Crystals that contain barium: density, formation energy and volume per atom

I calculated the density, formation energy and volume per atom for 16 crystals that contain barium with PBEsol, using the unnamed code, and list the results below. I did not calculate the mean atomic mass. It follows from the chemical formula.

\begin{tabular}{lrrrrr}
\hline
crystal & structure & density (g/cm³) & formation energy (eV/atom) & mean atomic mass (u) & volume per atom (Å³) \\
\hline
BaTi2PbO6 & R3m & 7.1 & -2.80 & 54 & 12.5 \\
BaTi2PbO6 & Amm2 & 7.1 & -2.80 & 54 & 12.5 \\
Ba2NbAlO6 & P4/mmm & 6.4 & -3.00 & 49 & 12.7 \\
BaNiO3 & P6\_3mc & 6.3 & -1.78 & 49 & 13.0 \\
BaSrZrTiO6 & P4/nmm & 5.8 & -3.30 & 46 & 13.2 \\
Ba2SiO4 & I4/mmm & 6.4 & -2.80 & 52 & 13.7 \\
BaSnO3 & R-3c & 7.2 & -2.30 & 61 & 14.0 \\
BaSrZrHfO6 & P4\_2/mmc & 6.9 & -3.38 & 59 & 14.2 \\
Ba3SiO5 & I4/mcm & 5.9 & -2.98 & 58 & 16.2 \\
Ba2LaTaO6 & P4/mmm & 7.0 & -2.90 & 69 & 16.3 \\
BaAg2Ge2 & I4/mmm & 7.5 & -0.38 & 100 & 22.1 \\
BaMgSi & P4/nmm & 3.9 & -0.43 & 63 & 27.2 \\
BaNa2CdSb2 & Pmc2\_1 & 4.9 & -0.62 & 90 & 30.4 \\
Ba10Al10InSb & Pmm2 & 4.6 & -0.39 & 85 & 31.0 \\
Ba6InAg & P-6m2 & 5.3 & -0.08 & 131 & 40.7 \\
BaSb & P-6m2 & 5.2 & -0.99 & 130 & 41.5 \\
\hline
\end{tabular}

Ba6InAg has the highest formation energy in the table, at -0.08 eV/atom, and BaSrZrHfO6 the lowest, at -3.38 eV/atom. I see a general tendency for mean atomic mass and formation energy to increase together. BaSrZrHfO6 goes against this. Its mean atomic mass is higher than that of BaNiO3 (59 u against 49 u), yet its formation energy is lower (-3.38 eV/atom against -1.78 eV/atom).